**Comparing minimum direct gaps across crystals that contain strontium**

In this section we compare 6 crystals that contain strontium. With r2SCANh in the unnamed plane-wave code, we calculate their minimum direct gaps, which the table lists. For the geometry, we rely on a prior relaxation with PBE. The mean atomic mass does not come from the calculations. It follows directly from the chemical formula.

```
crystal       structure  mean atomic mass (u)  minimum direct gap (eV)
Sr3SiSe            P3m1                    74                    1.336
SrCaTi2O6          Pmm2                    32                    3.662
Sr2ZrTiO6        P4/mmm                    41                    3.692
Sr2ZrTiO6          I4/m                    41                    3.882
SrCaZr2O6        P4/mmm                    41                    5.094
BaSr2MgGe2O8      P-3m1                    44                    5.321
```

We find no clear connection between the minimum direct gap and the mean atomic mass of these crystals. The largest minimum direct gap we find is that of BaSr2MgGe2O8, 5.321 eV, and the smallest minimum direct gap is that of Sr3SiSe, 1.336 eV.